We calculated the formation energy, volume per atom and density of 12 crystals of space group R-3m that contain sulfur with PBE in VASP 6.6.1, and the table summarizes the results. The mean atomic mass is included for reference. It is fixed by the formula, not computed.

```
crystal    mean atomic mass (u)  formation energy (eV/atom)  volume per atom (Å³)  density (g/cm³)
KYS2                      48.03                     -1.9028                  26.2             3.05
YbZnS2                    75.64                     -1.3346                  19.4             6.46
Zr3HfS8                   59.05                     -1.2580                  20.4             4.82
CaGeS2                    44.21                     -1.1363                  22.1             3.33
HfSnS4                    70.91                     -0.6326                  22.2             5.30
Mg6CuS7                   30.99                     -1.1912                  17.4             2.95
GaPd3BiS2                 94.58                     -0.3259                  19.5             8.05
EuZnS2                    70.37                     -1.2247                  20.9             5.58
BePbS2                    70.08                     -0.3527                  18.8             6.18
Sn3PbS4                   86.45                     -0.4351                  25.5             5.62
CdZnS2                    60.48                     -0.4773                  18.7             5.38
BaCaS2                    60.38                     -2.0694                  28.2             3.56
```

The density and the mean atomic mass tend to go together in this table: a higher density usually comes with a higher mean atomic mass. The trend does not hold for BePbS2 and HfSnS4. The density is 6.18 g/cm³ for BePbS2 and 5.30 g/cm³ for HfSnS4, while the mean atomic mass is 70.08 u and 70.91 u respectively, so the mean atomic mass of BePbS2 is lower. Even though its atoms are heavier, HfSnS4 ends up less dense than BePbS2. The reason is that each atom in HfSnS4 takes up more room, 22.2 Å³ compared with 18.8 Å³. GaPd3BiS2 has the highest density in the table (8.05 g/cm³), and Mg6CuS7 the lowest (2.95 g/cm³).